Comparing films with (010) faces by density of states near the Fermi level and work function

The table brings together 13 films with (010) faces and their density of states near the Fermi level and work function, every figure the result of a calculation with PBE, run in SIESTA 5.4.2. The crystal structures had already been relaxed with PBEsol before these calculations were made.

| crystal | crystal structure | film | DOS within 0.2 eV of the Fermi level (states/eV per atom) | work function (eV) |
|---|---|---|---|---|
| TiW(010) | Cmmm | 4.5 Å | 1.659 | 4.1 |
| Fe5Ni(010) | Cmmm | 7.8 Å | 0.966 | 4.6 |
| NiPdSiGe(010) | P2_1/m | 5.2 Å | 0.396 | 4.3 |
| TiTaAl6(010) | C2/m | 9.5 Å | 0.568 | 4.1 |
| ZrHfTiN3(010) | Imm2 | 6.7 Å | 0.341 | 2.2 |
| CoPtSi2(010) | Pmc2_1 | 5.9 Å | 0.466 | 4.5 |
| IrWO4(010) | Cmmm | 10.0 Å | 0.393 | 4.6 |
| Ni2Si(010) | Pnma | 5.6 Å | 0.617 | 4.8 |
| Ti2NiPtSi2(010) | P2_1/m | 5.6 Å | 0.973 | 4.2 |
| Ta2GeTe(010) | Imm2 | 5.4 Å | 0.713 | 4.1 |
| NaMnH4(010) | Cmmm | 6.8 Å | 0.203 | 4.3 |
| ZrHf3CN(010) | Amm2 | 3.8 Å | 0.944 | 3.1 |
| Pd2SiGe(010) | P2_1/m | 6.9 Å | 0.345 | 4.4 |

Knowing the work function of a crystal in this table tells one little about its density of states near the Fermi level. The 4 crystals that contain titanium have a mean work function of 3.6 eV, against 4.3 eV for the rest. Of all the crystals here, Ni2Si(010) has the largest work function, at 4.8 eV, and ZrHfTiN3(010) the smallest work function, at 2.2 eV.